## Worked example with crystals of three elements and their density of states near the Fermi level and mean nearest-neighbour distance

We calculated the density of states near the Fermi level and mean nearest-neighbour distance for 9 crystals of three elements and collected the results in the table below. The method was revTPSS, and the program was VASP 6.6.1. Unlike the other columns, the mean atomic mass needed no calculation. We worked it out from the formula.

```
crystal                DOS within 0.2 eV of the Fermi level (states/eV per atom)  mean nearest-neighbour distance (Å)  mean atomic mass (u)
MgPdSb (half-Heusler)                                                       0.40                                 2.72                 84.16
YOs2Si2 (I4/mmm)                                                            0.58                                 2.54                105.11
CoNiRu (Cm)                                                                 1.22                                 2.50                 72.90
ZrNiGe2 (Pmc2_1)                                                            0.55                                 2.47                 73.79
Zr3AlN (Cmcm)                                                               0.59                                 2.39                 62.93
Nb2AlC (P6_3/mmc)                                                           0.39                                 2.35                 56.20
ZrTiN2 (P4/mmm)                                                             0.42                                 2.21                 41.78
TiMoN2 (P4/mmm)                                                             0.59                                 2.14                 42.96
CdCu3O4 (Pm)                                                                0.69                                 1.96                 45.88
```

Of all the crystals, MgPdSb had the largest mean nearest-neighbour distance (2.72 Å), while CdCu3O4 had the smallest (1.96 Å). As a rule, a higher mean atomic mass went along with a larger mean nearest-neighbour distance in this table. The rule was a tendency, and it had exceptions. The trend breaks for CdCu3O4 and ZrTiN2. Although the mean atomic mass of CdCu3O4 is higher (45.88 u, compared with 41.78 u for ZrTiN2), the mean nearest-neighbour distance of CdCu3O4 is smaller (1.96 Å, compared with 2.21 Å).